### On the lattice parameter c and density of states near the Fermi level of crystals of space group I4mm

Calculations with the unnamed plane-wave code at the r2SCAN+SOC level furnish the lattice parameter c and density of states near the Fermi level of the 9 crystals of space group I4mm collected in the following table.

```
crystal  c (Å)  DOS within 0.2 eV of the Fermi level (states/eV per atom)
BaAl3Cu  11.33                                                      0.419
LaGa3Pt  10.50                                                      0.419
LaIrSi3   9.86                                                      0.290
SrGa3Pt  10.64                                                      0.389
BaCuSn3  11.01                                                      0.241
BaGa3Cu  10.89                                                      0.390
MgGa3Pt  12.06                                                      0.317
BaCuGe3  10.23                                                      0.198
BaGa3Pt  10.67                                                      0.457
```

- No evident connection between the lattice parameter c and the density of states near the Fermi level emerges from these values.
- No crystal in the table exceeds BaGa3Pt in density of states near the Fermi level (0.457 states/eV per atom), and none falls below BaCuGe3 (0.198 states/eV per atom).
- For the other crystals the mean density of states near the Fermi level is 0.287 states/eV per atom, while for the 5 that contain gallium it is 0.394 states/eV per atom.